Minimum optical phonon frequency, density, maximum zone-centre phonon frequency without LO shift and minimum direct gap computed for crystals that contain tin

The table below gives the minimum optical phonon frequency, density, maximum zone-centre phonon frequency without LO shift and minimum direct gap of 9 crystals that contain tin. All values come from PBEsol calculations carried out in SIESTA.

<table>
<tr><th>crystal</th><th>structure</th><th>min. optical phonon at Γ (cm⁻¹)</th><th>density (g/cm³)</th><th>max. phonon at Γ, no LO shift (cm⁻¹)</th><th>minimum direct gap (eV)</th></tr>
<tr><td>Si9Sn</td><td>I-4m2</td><td>67.8</td><td>2.87</td><td>500</td><td>0.2</td></tr>
<tr><td>Si11Sn</td><td>P-4m2</td><td>62.8</td><td>2.78</td><td>504</td><td>0.2</td></tr>
<tr><td>NaSnBr2F</td><td>P4/mmm</td><td>-86.6</td><td>3.49</td><td>217</td><td>0.3</td></tr>
<tr><td>ZnAg2SnS4</td><td>I-4</td><td>27.5</td><td>4.83</td><td>333</td><td>0.5</td></tr>
<tr><td>TiSnS4</td><td>I-4</td><td>72.9</td><td>3.27</td><td>425</td><td>1.1</td></tr>
<tr><td>SnSiO4</td><td>Cmmm</td><td>100.7</td><td>5.76</td><td>822</td><td>1.6</td></tr>
<tr><td>Cs4SnS4</td><td>P-43m</td><td>29.4</td><td>3.86</td><td>316</td><td>2.2</td></tr>
<tr><td>SnSiO4</td><td>Pc</td><td>57.8</td><td>3.85</td><td>1048</td><td>2.5</td></tr>
<tr><td>CdSnF4</td><td>R-3m</td><td>67.1</td><td>5.82</td><td>332</td><td>3.2</td></tr>
</table>

On the whole, the minimum direct gap grows with the density, although the trend admits exceptions. One exception concerns ZnAg2SnS4 and SnSiO4 (Pc): ZnAg2SnS4 has the higher density, 4.83 g/cm³ compared with 3.85 g/cm³, but its minimum direct gap, 0.5 eV, is smaller than the 2.5 eV of SnSiO4 (Pc).

Negative entries in the phonon table stand for imaginary frequencies. Wherever one appears, the structure is unstable in the form given.